## Lattice parameter a and formation energy in crystals of space group P-42m, calculated values

We tabulate the lattice parameter a and formation energy for 12 crystals of space group P-42m. Every entry was calculated. The method is SevenNet-l3i5+D3(BJ), and the program is SevenNet.

| crystal | a (Å) | formation energy (eV/atom) |
|---|---|---|
| GaInB2N4 | 4.05 | -0.30 |
| BaCa3Zr4O12 | 5.74 | -3.26 |
| ZrTiNb2O8 | 5.02 | -2.77 |
| Ba3CaZr4O12 | 5.89 | -3.29 |
| Sc2GaInN4 | 4.83 | -0.99 |
| Al2GaInN4 | 4.56 | -0.87 |
| Y2GaInN4 | 5.08 | -0.84 |
| Y2ScAlN4 | 4.97 | -1.48 |
| ZrTiGe2O8 | 4.78 | -2.28 |
| ScAlGa2N4 | 4.59 | -1.06 |
| ZrHf2TiO8 | 5.05 | -3.40 |
| ScAlB2N4 | 4.06 | -0.93 |

The formation energy mostly falls as the lattice parameter a grows. A few crystals may break this pattern. An exception: Y2GaInN4 has a lattice parameter a of 5.08 Å, above the 4.78 Å of ZrTiGe2O8. Its formation energy, -0.84 eV/atom, is higher than the -2.28 eV/atom of ZrTiGe2O8. Among the crystals here, 5 contain oxygen. For these, the formation energy averages -3.00 eV/atom. For all others it averages -0.92 eV/atom.

These results do not tell us whether every crystal here can be made. Some of them exist only on paper.